Crystals of the CsCl type: density and maximum zone-centre phonon frequency without LO shift

This table contains calculated values of density and maximum zone-centre phonon frequency without LO shift for 13 crystals of the CsCl type. The calculations used EAM and were carried out in LAMMPS.

| crystal | density (g/cm³) | max. phonon at Γ, no LO shift (cm⁻¹) |
|---|---|---|
| TaPt | 17.76 | 127.3 |
| NiPt | 17.11 | 219.1 |
| CoPt | 16.97 | 224.7 |
| AuPd | 15.65 | 146.7 |
| AgW | 14.69 | 192.7 |
| TiPt | 12.10 | 203.9 |
| TiW | 11.61 | 251.4 |
| CoCu | 8.71 | 260.4 |
| NiCu | 8.38 | 236.0 |
| FeCo | 8.38 | 288.6 |
| ZrTi | 5.73 | 228.3 |
| MgAg | 5.58 | 236.2 |
| MgZr | 4.44 | 314.1 |

The highest maximum zone-centre phonon frequency without LO shift in the table belongs to MgZr (314.1 cm⁻¹), the lowest to TaPt (127.3 cm⁻¹). In general, where the maximum zone-centre phonon frequency without LO shift is higher, the density is lower. The tendency does not hold for TiW compared with ZrTi. Although the maximum zone-centre phonon frequency without LO shift of TiW is higher (251.4 cm⁻¹ against 228.3 cm⁻¹), its density, 11.61 g/cm³, is higher than the 5.73 g/cm³ of ZrTi. The 4 crystals that contain platinum have a mean maximum zone-centre phonon frequency without LO shift of 193.8 cm⁻¹. The others have a mean of 239.4 cm⁻¹.